## Computed lattice parameter a and Drude plasma energy across crystals with the Heusler structure

Below you'll find lattice parameter a and Drude plasma energy of 9 crystals with the Heusler structure, as calculated with PBE in Quantum ESPRESSO 7.5.

```
crystal  a (Å)  Drude plasma energy (eV)
TiTaMo2   6.40                      7.67
LiAg2Ge   6.43                      6.25
ScInPd2   6.59                      5.66
LiMg2Tl   7.01                      4.86
Sc2CuAg   6.70                      4.81
ScInAg2   6.80                      4.56
LiMg2Ga   6.67                      4.44
La2ZnHg   7.70                      4.21
Y2ZnHg    7.32                      3.67
```

- Mostly, the crystals with a larger lattice parameter a show a lower Drude plasma energy.
- An exception shows up with LiMg2Tl, whose lattice parameter a of 7.01 Å is larger than that of LiMg2Ga (6.67 Å). Its Drude plasma energy, 4.86 eV, is nonetheless higher than the 4.44 eV of LiMg2Ga.
- The largest lattice parameter a in the table belongs to La2ZnHg at 7.70 Å, and the smallest to TiTaMo2 at 6.40 Å.